**Computed band gaps for crystals of space group Pm**

This entry gives the calculated band gaps for 13 crystals of space group Pm, obtained with PBE in GPAW 26.7.0. The geometries rest on a prior relaxation with PBEsol, a different method from the one used for the values. The calculations do not produce the mean atomic mass. The formula alone determines it. Whether all of these crystals can be made does not follow from such calculations. Some exist only on paper.

```
crystal        band gap (eV)  mean atomic mass (u)
MgBe3O4                 5.60                    14
MgSc2Al2CdO8            2.96                    29
HfSi5N8                 2.98                    31
Ga3AlN4                 2.53                    37
Al2Ga2SbN3              0.00                    45
Ga2PN                   0.00                    46
Ta3VO10                 0.71                    54
ZnCd3Sn2O8              0.57                    55
CoNiPd2Si2Ge2           0.00                    66
MgCdCu4Si2Se8           0.66                    67
NiPd3Si2Ge2             0.00                    72
MgZn3Ge4Te12            0.00                   102
NbW2Mo                  0.00                   139
```

The mean atomic mass and the band gap mostly run in opposite directions: a higher mean atomic mass usually comes with a smaller band gap. One exception involves MgCdCu4Si2Se8 and Al2Ga2SbN3. The mean atomic mass of MgCdCu4Si2Se8 (67 u) exceeds that of Al2Ga2SbN3 (45 u), while its band gap (0.66 eV) is larger than that of Al2Ga2SbN3 (0.00 eV).